# Calculated band gap and volume per atom for crystals of space group R3

The table below lists 8 crystals of space group R3 with their band gap and volume per atom. All of these values come from PBE calculations run in VASP.

```
crystal	band gap (eV)	volume per atom (Å³)
Ti2CoNiO6	0.454	10.3
ZnCdSi2O6	2.767	10.7
Sc2CrFeO6	0.497	10.9
LuScAlInO6	3.671	12.9
V3NiSi4	0.000	12.9
SrSc2SnO6	3.090	13.3
Si7C	0.000	15.9
Na2TaNbS6	0.964	21.9
```

Sorting by volume per atom tells you little about the band gap. The two don't follow each other in any obvious way in this set. The volume per atom is largest for Na2TaNbS6 (21.9 Å³) and smallest for Ti2CoNiO6 (10.3 Å³).

Group the crystals into those that contain oxygen, 5 of them, and the others. The mean volume per atom is 11.6 Å³ for the first group and 16.9 Å³ for the second. For ZnCdSi2O6 and Sc2CrFeO6 the volume per atom is almost equal, 10.7 Å³ versus 10.9 Å³. The band gap is not: 2.767 eV versus 0.497 eV. Keep in mind that PBE usually gives band gaps smaller than measured.